## Calculated substitution energy and density of states near the Fermi level for arsenic-doped crystals

Below are substitution energy and density of states near the Fermi level of 10 arsenic-doped crystals. All values were calculated with PBE in VASP.

```
crystal      crystal structure                                                             defect  substitution energy (eV)  DOS within 0.4 eV of the Fermi level (states/eV per atom)
Si2GeC                     R3m                                         As-doped, cell of 28 atoms                    -0.062                                                       0.23
Si6GeC                    P3m1                                         As-doped, cell of 32 atoms                     0.111                                                       0.14
HfTiSbP                 P6_3mc                                         As-doped, cell of 32 atoms                     0.757                                                       0.38
Zr4Pt3RuSi4                 Pm                                         As-doped, cell of 24 atoms                     0.355                                                       0.47
NaAlSi                    Cmme  As-doped, −1% biaxial strain in the (110) plane, cell of 24 atoms                    -0.869                                                       0.15
LaMn2Si2                I4/mmm                                         As-doped, cell of 25 atoms                    -0.498                                                       0.67
Pd4SiGe                    P-6                                         As-doped, cell of 36 atoms                     0.375                                                       0.22
Si3Sn                     C2/m                                         As-doped, cell of 32 atoms                    -0.472                                                       0.20
ZnSiCS                     R3m                                         As-doped, cell of 28 atoms                    -1.388                                                       0.24
La4BiSb                   I4mm                                         As-doped, cell of 30 atoms                    -0.137                                                       1.19
```

Of all entries, As-doped HfTiSbP has the highest substitution energy, 0.757 eV, and As-doped ZnSiCS the lowest substitution energy, -1.388 eV. In this set, density of states near the Fermi level does not follow substitution energy in any clear way. Each defect is neutral, and its energy is for atoms exchanged with the pure elements.